**Comparing degree of spin polarisation near the Fermi level and density across crystals of two elements**

The table gives calculated degree of spin polarisation near the Fermi level and density for 6 crystals of two elements. The calculations were done in CP2K 2026.2 at the LDA level. The densities here are likely a little high, since LDA usually gives volumes a little smaller than measured.

| crystal | structure | degree of spin polarisation (%) | density (g/cm³) |
|---|---|---|---|
| FeSi | P6/mmm | 61 | 5.64 |
| Cr2Te3 | R-3 | 46 | 7.10 |
| Fe3Si | Fm-3m | 13 | 7.85 |
| AlNi3 | Cu3Au type | 31 | 8.03 |
| Fe3Ge2 | P-6m2 | 30 | 8.20 |
| MnNi3 | Cu3Au type | 10 | 9.18 |

Crystals with a higher density mostly have a lower degree of spin polarisation near the Fermi level. One case that goes against this is AlNi3 compared with Fe3Si. With a density of 8.03 g/cm³ against 7.85 g/cm³, AlNi3 has the higher density, but its degree of spin polarisation near the Fermi level of 31 % is higher than the 13 % of Fe3Si. Looking at the density, the two ends are MnNi3 (9.18 g/cm³) and FeSi (5.64 g/cm³).